# Computed surface energy and mean nearest-neighbour distance of selected films with (11-20) faces

The following entries cover 10 films with (11-20) faces. Their surface energy and mean nearest-neighbour distance are calculated values, obtained with PET-OMat-S in UPET.

| crystal | crystal structure | film | surface energy (J/m²) | mean nearest-neighbour distance (Å) |
|---|---|---|---|---|
| AlCo(11-20) | R-3m | 5.4 Å | 1.9 | 2.41 |
| NiPd(11-20) | R-3m | 5.4 Å | 1.8 | 2.50 |
| CoNiSi2As2(11-20) | R3m | 8.2 Å | 0.8 | 2.35 |
| PdRuSi4(11-20) | R-3m | 8.1 Å | 1.1 | 2.43 |
| CrAuO2(11-20) | R-3m | 6.1 Å | 1.2 | 1.97 |
| Ca2Y2As2C(11-20) | P-6m2 | 6.2 Å | 0.8 | 2.56 |
| Al2In2CoAu(11-20) | R-3m | 6.3 Å | 1.0 | 2.52 |
| InBAsP(11-20) | P3m1 | 3.7 Å | 0.2 | 2.08 |
| Co2NiSi6(11-20) | P-3m1 | 7.5 Å | 1.5 | 2.30 |
| MnNiTeSe(11-20) | P3m1 | 7.8 Å | 0.2 | 2.43 |

No consistent connection between the mean nearest-neighbour distance and the surface energy can be seen among these crystals.